Runs with RPBE in GPAW give the formation energy and density of 16 crystals that contain silicon shown below.

| crystal | formation energy (eV/atom) | density (g/cm³) |
|---|---|---|
| TiSi2O6 (C222) | −2.6611 | 2.24 |
| Mg2TiSiO6 (R3) | −2.5802 | 3.64 |
| MgSiO3 (R3c) | −2.3300 | 3.74 |
| CdSiO3 (R-3c) | −1.5784 | 6.40 |
| HfPtSi (half-Heusler) | −0.9665 | 11.52 |
| YRe2SiC (Cmcm) | −0.4766 | 10.48 |
| Y2Re4Si2BC (C2/m) | −0.4693 | 10.25 |
| NiPtSi2 (P4mm) | −0.4416 | 9.44 |
| NiPdSi2 (P4mm) | −0.3883 | 6.83 |
| Ru4Si3Sn (R3) | −0.3631 | 8.59 |
| SiC (zinc blende) | −0.2359 | 3.11 |
| Si5GeC6 (P31m) | −0.1286 | 3.58 |
| SiGe2Sn (P-4m2) | 0.0784 | 4.59 |
| Si2GeSn3 (Imm2) | 0.1289 | 4.58 |
| Si6SnPb (R3m) | 0.2186 | 4.13 |
| SiC (WC type) | 1.0626 | 3.57 |

Sorted by formation energy, the crystals show no clear pattern in density. The 4 crystals that contain oxygen have a mean formation energy of −2.2874 eV/atom, the rest −0.1651 eV/atom. The formation energy ranges from −2.6611 eV/atom for TiSi2O6 to 1.0626 eV/atom for SiC (WC type).